A table of volume per atom and density for crystals of space group P3m1

We calculated the volume per atom and density of 16 crystals of space group P3m1 with PBEsol, using GPAW 26.7.0, and collect the results here. Only the mean atomic mass is not a calculated result. It is obtained from the chemical formula.

| crystal | volume per atom (Å³) | density (g/cm³) | mean atomic mass (u) |
|---|---|---|---|
| TiSi2C3 | 11.21 | 3.46 | 23.3 |
| CoNiRuSi6 | 13.46 | 5.31 | 43.0 |
| YGaN2 | 14.74 | 5.26 | 46.7 |
| HfSi5Ge3C3 | 14.62 | 5.42 | 47.7 |
| HfTiVN3 | 9.81 | 9.01 | 53.2 |
| TiTaMoC3 | 10.35 | 9.65 | 60.1 |
| Zn3Se2S | 21.28 | 5.02 | 64.4 |
| SrAl2InAs | 25.21 | 4.37 | 66.3 |
| Zn2CdTeS2 | 23.67 | 5.09 | 72.5 |
| Ga4SbAs3 | 24.38 | 5.32 | 78.2 |
| SiGePbC | 19.76 | 6.72 | 80.0 |
| ZnHgSeO | 18.77 | 7.98 | 90.2 |
| Cd3HgTe2S2 | 29.30 | 6.07 | 107.1 |
| AgPd2Sn2 | 19.06 | 9.72 | 111.6 |
| Ta5Ge3PbC3 | 17.71 | 10.67 | 113.8 |
| AuSbSe2 | 28.50 | 6.94 | 119.2 |

The volume per atom spans from 9.81 Å³ for HfTiVN3 to 29.30 Å³ for Cd3HgTe2S2. If you sort the crystals by volume per atom, the mean atomic mass mostly increases along with it, though a few crystals break the pattern. Compare SrAl2InAs and Ta5Ge3PbC3. The volume per atom is larger for SrAl2InAs (25.21 Å³ against 17.71 Å³), but the mean atomic mass of SrAl2InAs is lower (66.3 u against 113.8 u), contrary to the trend. These calculations do not settle whether each crystal can be made. A few of them have so far been described only on paper.